Films with (11-20) faces: electron affinity, ionisation energy and band gap

In this section we look at 21 films with (11-20) faces, whose electron affinity, ionisation energy and band gap were calculated with LAK in VASP and are given in the table below. The geometries entering these calculations come from a prior relaxation with PBE.

```
crystal	crystal structure	film	electron affinity (eV)	ionisation energy (eV)	band gap (eV)
MgCdS2(11-20)	P3m1	8.2 Å	3.59	6.7	3.145
InN(11-20)	wurtzite	7.1 Å	4.82	5.6	0.766
GaAlP2(11-20)	P3m1	5.8 Å	4.41	6.1	1.663
NaYbS2(11-20)	R-3m	7.8 Å	2.31	5.5	3.155
LaLuO3(11-20)	P3m1	3.8 Å	1.57	4.9	3.296
AlInP2(11-20)	R3m	6.1 Å	4.70	5.7	1.036
NaBiTeSe(11-20)	R3m	8.7 Å	3.39	5.1	1.659
Al5SbAs3P(11-20)	R3m	8.2 Å	4.00	5.4	1.377
K4ZnP2(11-20)	R-3m	8.5 Å	2.39	2.9	0.515
LiHF2(11-20)	R-3m	9.1 Å	1.12	9.3	8.170
Si(11-20)	R-3	16.5 Å, H-capped	3.88	4.6	0.739
Al2SbAs(11-20)	R3m	6.3 Å	4.84	5.3	0.423
B2PN(11-20)	R3m	7.3 Å	4.53	5.3	0.722
RbAsF6(11-20)	R-3	11.7 Å	4.10	10.0	5.878
BiSb(11-20)	R3m	9.0 Å	4.19	4.4	0.223
GaInSbAs(11-20)	P3m1	8.7 Å	3.73	5.1	1.361
Al2BiAs(11-20)	P3m1	6.4 Å	4.28	4.8	0.491
CsRbICl(11-20)	R3m	5.1 Å	1.34	5.6	4.258
BP(11-20)	wurtzite	14.4 Å	4.35	5.5	1.138
AlGaInP3(11-20)	P3m1	8.0 Å	3.90	5.9	1.958
AlInAs2(11-20)	R3m	8.4 Å	3.76	5.5	1.707
```

The band gap ranges from 0.223 eV for BiSb(11-20) up to 8.170 eV for LiHF2(11-20). We can see a general tendency here: where the band gap is larger, the ionisation energy is mostly higher as well.

Looking closely, LaLuO3(11-20) and AlInP2(11-20) do not fit the pattern. The band gap is 3.296 eV for LaLuO3(11-20) and 1.036 eV for AlInP2(11-20), while the ionisation energy is 4.9 eV for LaLuO3(11-20) and 5.7 eV for AlInP2(11-20), so the ionisation energy of LaLuO3(11-20) is lower. The crystals NaBiTeSe(11-20) and InN(11-20) also go against the tendency. With 1.659 eV against 0.766 eV, NaBiTeSe(11-20) has the larger band gap of the two, but its ionisation energy (5.1 eV) is lower than the 5.6 eV of InN(11-20).